For this entry we calculated the density of states near the Fermi level and density of 12 crystals that contain germanium, using PBEsol as implemented in VASP. The mean atomic mass column is taken from the formula, not from any of the runs.

```
crystal	structure	DOS within 0.2 eV of the Fermi level (states/eV per atom)	density (g/cm³)	mean atomic mass (u)
Si6GeC	Pm	0.104	3.001	31.6
Ni2Pd2SiGe	P4mm	0.153	9.276	71.8
Si3GeSnC3	Pm	0.190	4.304	39.0
Pd3Pt3Si2Ge	Amm2	0.198	13.227	114.8
Mg2Ge	P-62m	0.236	3.389	40.4
Zr2Si3Ge	C2	0.330	5.671	56.6
BaGe	Cmcm	0.340	5.459	105.0
PtGe	wurtzite	0.399	13.322	133.9
Hf2Si3Ge5	I-4m2	0.429	5.633	80.4
NiGe	zinc blende	0.525	6.052	65.7
CdCoNiGe	P4mm	0.572	9.529	75.7
MgZr4GeC2	P-6m2	0.583	5.792	60.7
```

Of all the entries, PtGe has the highest density, at 13.322 g/cm³, and Si6GeC has the lowest, at 3.001 g/cm³. Where the density is higher, the mean atomic mass is usually higher too. An exception to watch for is NiGe. Its density of 6.052 g/cm³ is above the 5.459 g/cm³ of BaGe, and still its mean atomic mass (65.7 u) is lower than that of BaGe (105.0 u). The lower density of BaGe compared with NiGe, despite its heavier atoms, comes from the room they take up: 31.93 Å³ per atom against 18.02 Å³. Density is the mean atomic mass divided by the volume per atom, so nothing else is needed to explain it. If we take only the 3 crystals that contain carbon, the density averages 4.366 g/cm³. Over the remaining crystals it averages 7.951 g/cm³.